## Calculated density, band gap and volume per atom across crystals of space group R3m that contain tellurium

For 11 crystals of space group R3m that contain tellurium, the table gives the density, band gap and volume per atom that VASP 6.6.1 yields at the PBEsol level. The column for mean atomic mass follows directly from each formula and involves no calculation of the crystal. Band gaps calculated with PBEsol are usually smaller than measured ones.

```
crystal     mean atomic mass (u)  density (g/cm³)  band gap (eV)  volume per atom (Å³)
Na2Li2TeSe                  44.4              3.0            2.1                24.713
TiSn3Te4S4                  86.9              5.2            0.0                27.616
Zn5Te4Se                    91.6              5.7            0.7                26.825
Ge4SnTe4Se                  99.9              6.3            0.4                26.224
LaInTeS                    103.3              5.5            0.8                31.432
CrAgTe2                    103.8              6.9            0.0                24.977
Cd4HgTe5                   128.8              6.2            0.2                34.302
GaCdBiTe                   129.7              6.5            0.0                32.900
GeBiSbTe4                  130.5              7.3            0.0                29.766
InCdBiTe                   141.0              6.5            0.0                36.151
Hg5Te4S                    154.5              7.8            0.0                32.709
```

- Crystals with a higher density mostly have a higher mean atomic mass as well.
- An exception is CrAgTe2, whose density of 6.9 g/cm³ is higher than that of GaCdBiTe (6.5 g/cm³), while its mean atomic mass, 103.8 u, is lower than that of GaCdBiTe, 129.7 u.
- GaCdBiTe has heavier atoms than CrAgTe2, yet it is less dense. Each atom occupies 32.900 Å³ on average, compared with 24.977 Å³ in CrAgTe2, and this accounts for the difference.
- Hg5Te4S shows the highest density in the table (7.8 g/cm³), while Na2Li2TeSe shows the lowest (3.0 g/cm³).